## On the density of states near the Fermi level and work function of films that contain molybdenum

The table below lists the density of states near the Fermi level and work function of 9 films that contain molybdenum. All values were calculated with LDA using SIESTA. The crystal structures had been relaxed beforehand with PBEsol.

\begin{tabular}{lrrrr}
\hline
crystal & crystal structure & film & DOS within 0.2 eV of the Fermi level (states/eV per atom) & work function (eV) \\
\hline
Co2MoB4(001) & – & 12 Å, Co at the surface & 0.406 & 5.17 \\
NiPtMo(100) & Imm2 & 4.0 Å & 1.234 & 4.90 \\
MnCoMoB4(001) & – & 12 Å, Mn at the surface & 0.460 & 4.69 \\
CoMoSi(110) & half-Heusler & 3.9 Å & 1.205 & 4.68 \\
MoSi2(001) & I4/mmm & 7.8 Å & 0.462 & 4.51 \\
VMoN2(11-20) & P-6m2 & 4.2 Å & 0.905 & 4.42 \\
Mo6C5(110) & C2/m & 8.8 Å & 0.467 & 4.13 \\
TiMoN2(11-20) & P-6m2 & 4.3 Å & 0.671 & 3.86 \\
Ta5Nb2W5Mo3(100) & – & 8 Å, Nb at the surface & 1.107 & 3.66 \\
\hline
\end{tabular}

The density of states near the Fermi level and the work function do not appear to be related in any clear way for the crystals listed here. Among the crystals listed, Co2MoB4(001) has the largest work function, at 5.17 eV, whereas the smallest work function, 3.66 eV, belongs to Ta5Nb2W5Mo3(100). The mean work function is 4.85 eV among the 3 crystals that contain cobalt and 4.25 eV among the remaining ones.